## Table of lattice parameters a for crystals with the rock-salt structure

This entry covers 9 crystals with the rock-salt structure. Their lattice parameters a come from PBE+D3(BJ) calculations run in VASP. The mean atomic mass in the table is not a calculated result. It follows directly from the formula.

```json
[
  {"crystal": "MgSe", "mean atomic mass (u)": 52, "a (Å)": 5.420},
  {"crystal": "GaN", "mean atomic mass (u)": 42, "a (Å)": 4.238},
  {"crystal": "PtSe", "mean atomic mass (u)": 137, "a (Å)": 5.224},
  {"crystal": "SnSe", "mean atomic mass (u)": 99, "a (Å)": 5.961},
  {"crystal": "NaH", "mean atomic mass (u)": 12, "a (Å)": 4.717},
  {"crystal": "TiC", "mean atomic mass (u)": 30, "a (Å)": 4.292},
  {"crystal": "MgO", "mean atomic mass (u)": 20, "a (Å)": 4.199},
  {"crystal": "PbSe", "mean atomic mass (u)": 143, "a (Å)": 6.133},
  {"crystal": "LiH", "mean atomic mass (u)": 4, "a (Å)": 3.866}
]
```

The lattice parameter a ranges from 3.866 Å for LiH up to 6.133 Å for PbSe. In general, where the mean atomic mass is higher, the lattice parameter a is larger too, with some exceptions. GaN and NaH go against this: GaN has a mean atomic mass of 42 u and NaH one of 12 u, but the lattice parameter a is 4.238 Å for GaN and 4.717 Å for NaH, so that of GaN is smaller. The 4 crystals that contain selenium have a mean lattice parameter a of 5.684 Å, the others one of 4.262 Å.